Listed below are 10 crystals that contain tellurium together with their density, band gap and volume per atom. These quantities were computed with r2SCAN+D4, and the calculations were run in the unnamed plane-wave code.

```
crystal              density (g/cm³)  band gap (eV)  volume per atom (Å³)
Cs3TeF (Pm-3m)                   4.6           2.82                 39.48
CdTe (zinc blende)               5.7           1.21                 34.79
AlGa2Cd3Bi3Te3 (Cm)              6.3           0.00                 33.20
AlGa2Cd3Bi3Te3 (Cc)              6.3           0.00                 33.20
AlGaTe5 (I-4)                    5.5           1.48                 31.91
ZnCdTe2 (P3m1)                   5.7           1.30                 31.46
As2Te3 (C2/m)                    6.0           0.54                 29.47
ZnTe (zinc blende)               5.7           1.85                 28.20
B2Te5 (I4/m)                     5.9           0.89                 26.63
CuAgAs2Te2 (Pmn2_1)              6.0           0.00                 26.41
```

A larger band gap is, for the most part, accompanied by a lower density. A counterexample is provided by ZnTe and AlGaTe5. With a band gap of 1.85 eV, ZnTe exceeds the 1.48 eV of AlGaTe5 in this respect, yet its density is higher: 5.7 g/cm³, as opposed to 5.5 g/cm³ for AlGaTe5.